For 7 crystals that contain tin, the volume per atom, net spin moment per atom and density below were calculated with PBE in VASP.

| crystal | structure | volume per atom (Å³) | net moment per atom (μB) | density (g/cm³) |
|---|---|---|---|---|
| MnSnS2 | C2/m | 20.9 | 0.000 | 4.73 |
| HfFe2SnSb | I4mm | 19.2 | 0.000 | 9.17 |
| MoSn3S8 | R-3m | 24.0 | 0.163 | 4.08 |
| CeCo2GeSn | I4mm | 18.3 | 0.246 | 8.14 |
| Sr3Ru2SnO9 | P4/mmm | 13.0 | 0.274 | 6.20 |
| BaFe2SnO6 | P4/mmm | 11.9 | 0.669 | 6.50 |
| Mn3Au3Sn2 | Amm2 | 18.4 | 1.439 | 11.21 |

Volume per atom and net spin moment per atom mostly move in opposite directions here. One exception: Mn3Au3Sn2 has a larger volume per atom than Sr3Ru2SnO9 (18.4 Å³ against 13.0 Å³), while its net spin moment per atom is larger (1.439 μB against 0.274 μB). For CeCo2GeSn and Mn3Au3Sn2, the volume per atom is close (18.3 Å³, 18.4 Å³), while the net spin moment per atom is not (0.246 μB, 1.439 μB). MoSn3S8 has the largest volume per atom in the table (24.0 Å³), and BaFe2SnO6 has the smallest (11.9 Å³). Volumes from PBE tend to be slightly above measured ones, which makes the densities slightly too low.